## Computed values for films with (0001) faces: work function, mean nearest-neighbour distance, surface energy and density of states near the Fermi level

The table lists the work function, mean nearest-neighbour distance, surface energy and density of states near the Fermi level of 9 films with (0001) faces. The values were calculated with LDA in CP2K.

| crystal | crystal structure | film | work function (eV) | mean nearest-neighbour distance (Å) | surface energy (J/m²) | DOS within 0.2 eV of the Fermi level (states/eV per atom) |
|---|---|---|---|---|---|---|
| VSi2(0001) | P6_222 | 6.3 Å | 4.615 | 2.4565 | 2.5 | 1.020 |
| Zr(0001) | hcp | 10.2 Å | 4.637 | 3.0089 | 1.9 | 1.534 |
| Sc(0001) | hcp | 10.2 Å | 3.718 | 3.0664 | 1.5 | 2.561 |
| Y(0001) | hcp | 8.4 Å | 3.624 | 3.3875 | 1.2 | 2.059 |
| Ag(0001) | hcp | 11.8 Å | 4.929 | 2.8438 | 1.2 | 0.292 |
| Al(0001) | P6_3/mmc | 7.1 Å | 3.943 | 2.7898 | 0.9 | 0.362 |
| Cu2Sn3(0001) | P6_3/mmc | 18.8 Å | 4.516 | 2.5993 | 0.8 | 0.358 |
| In(0001) | P6_3/mmc | 19.0 Å | 4.114 | 3.2277 | 0.5 | 0.481 |
| Sb(0001) | R-3m | 14.7 Å | 4.433 | 2.9012 | 0.3 | 0.131 |

The surface energy of VSi2(0001) is 2.5 J/m². This is the highest value in the table. The surface energy of Sb(0001) is the lowest, at 0.3 J/m². The surface energy and the density of states near the Fermi level tend to rise together. A higher surface energy usually goes with a higher density of states near the Fermi level. Compare Ag(0001) and In(0001). The surface energy is 1.2 J/m² for Ag(0001) and 0.5 J/m² for In(0001). The density of states near the Fermi level is 0.292 states/eV per atom for Ag(0001) and 0.481 states/eV per atom for In(0001). So Ag(0001) has the higher surface energy but the lower density of states near the Fermi level.